The table below lists the change in volume per atom and maximum gap near the Fermi level of 12 point defects in crystals that contain lead. All values were calculated with r2SCAN in VASP 6.6.1.

| crystal | crystal structure | defect | change in volume (%) | max. gap near the Fermi level (eV) |
|---|---|---|---|---|
| CaMo2PbO8 | I-4 | 12.5% Cl | 11.33 | 1.882 |
| Ba2ZrPbO6 | I4/m | 16.7% N | 2.36 | 1.101 |
| BaHf2PbO6 | Pmm2 | 8.33% N | 1.31 | 2.078 |
| Si2PbC3 | P3m1 | 5.56% B | 0.75 | 0.696 |
| ZrTiPb2O6 | I4mm | N-doped, cell of 30 atoms | 0.32 | 1.353 |
| CdPbSe2 | P6_3mc | Bi-doped, cell of 32 atoms | -0.46 | 1.145 |
| PbSbS2Br | C2/m | P-doped, cell of 30 atoms | -0.50 | 1.041 |
| Pb8SeS7 | P2/m | 12.5% Sb | -0.92 | 0.547 |
| SnPb4Te5 | R-3m | In-doped, cell of 30 atoms | -0.97 | 0.490 |
| Pb6Te5Se | P-3m1 | Na-doped, cell of 36 atoms | -0.97 | 1.106 |
| Rb2PbCl6 | Fm-3m | Ga-doped, cell of 36 atoms | -2.40 | 2.559 |
| GaPbBO4 | Pnma | Si-doped, cell of 28 atoms | -5.39 | 2.748 |

The crystal with the largest maximum gap near the Fermi level is Si-doped GaPbBO4 (2.748 eV), and the one with the smallest maximum gap near the Fermi level is In-doped SnPb4Te5 (0.490 eV). The maximum gap near the Fermi level and the change in volume per atom show no clear connection in these results.